We consider 14 point defects in crystals that contain oxygen. For each of them, distance to the site's neighbours and maximum atomic spin moment were calculated with PBE, using GPAW.

| crystal | crystal structure | defect | mean distance to neighbours (Å) | max. spin moment of an atom (μB) |
|---|---|---|---|---|
| SiO2 | C2 | Al-doped, cell of 24 atoms | 1.7606 | 0.167 |
| WMoO6 | P4mm | N-doped, cell of 32 atoms | 1.7933 | 0.207 |
| SiGeN2O | Cm | C-doped, cell of 30 atoms | 1.8807 | 0.258 |
| MgZnSn2O6 | R3 | Al-doped, cell of 40 atoms | 1.9476 | 0.090 |
| BaSrTi2O6 | P4mm | V-doped, cell of 30 atoms | 1.9661 | 0.812 |
| Ta2O5 | Cmmm | Mo-doped, cell of 28 atoms | 1.9810 | 0.774 |
| ScFeO3 | R32 | Pt-doped, cell of 40 atoms | 2.0507 | 3.966 |
| ZnO | I4/mmm | 25% Fe, −0.8% biaxial strain in the (001) plane | 2.1819 | 3.502 |
| Zr2SiGeO8 | I-4 | Ta-doped, cell of 48 atoms | 2.1848 | 0.629 |
| Hf2SiGeO8 | I-4 | Ta-doped, cell of 24 atoms | 2.1865 | 0.689 |
| Si2N2O | Cmc2_1 | 25% Bi | 2.2125 | 0.165 |
| HfAl2CdO6 | P-3m1 | Ag-doped, cell of 40 atoms | 2.3381 | 0.442 |
| NaFeO2 | C2/m | Ag-doped, cell of 32 atoms | 2.4528 | 3.835 |
| Na3BrO | Pm-3m | 25% S | 3.1641 | 0.168 |

Now we compare the distance to the site's neighbours with the maximum atomic spin moment. In this table, no clear relation between them can be seen.